**Calculated minimum direct gaps of crystals that contain zirconium**

We calculated the minimum direct gaps of 13 crystals that contain zirconium. The method was HSE06@PBE, and the runs were done in GPAW. All structures had already been relaxed with PBEsol. The values here were calculated on those structures. The mean atomic mass needs no calculation of this kind. You can read it off the formula. A word of caution. Some of these crystals exist only on paper. Calculations of this kind cannot tell whether they can be made.

| crystal | structure | mean atomic mass (u) | minimum direct gap (eV) |
|---|---|---|---|
| ZrSi5N8 | Pm | 25 | 4.16 |
| ZrSiO4 | Cmmm | 31 | 3.40 |
| Zr2SiGeO8 | Cmmm | 34 | 3.20 |
| ZrGeO4 | I4_1/a | 38 | 6.00 |
| Sr2ZrSnO6 | Pmm2 | 48 | 4.76 |
| Sr2ZrHfO6 | Pmna | 54 | 5.64 |
| BaZrCl2O2 | P4mm | 55 | 3.75 |
| Ba2ZrSnO6 | Fm-3m | 58 | 6.14 |
| ZrHf3O8 | Pmmm | 63 | 5.65 |
| ZrHfS4 | I-4m2 | 66 | 1.68 |
| ZrSnPb2O6 | Fm-3m | 72 | 3.67 |
| Zr2HfPb3O9 | Cmmm | 75 | 3.55 |
| Zr2AuIrSn2 | R3m | 135 | 1.94 |

Now compare the mean atomic mass with the minimum direct gap. In this table there is no clear relation between them. Take Sr2ZrHfO6 and BaZrCl2O2. The mean atomic mass barely differs, 54 u versus 55 u. The minimum direct gap does differ, 5.64 eV versus 3.75 eV. Ba2ZrSnO6 has the largest minimum direct gap here, 6.14 eV. ZrHfS4 has the smallest, 1.68 eV.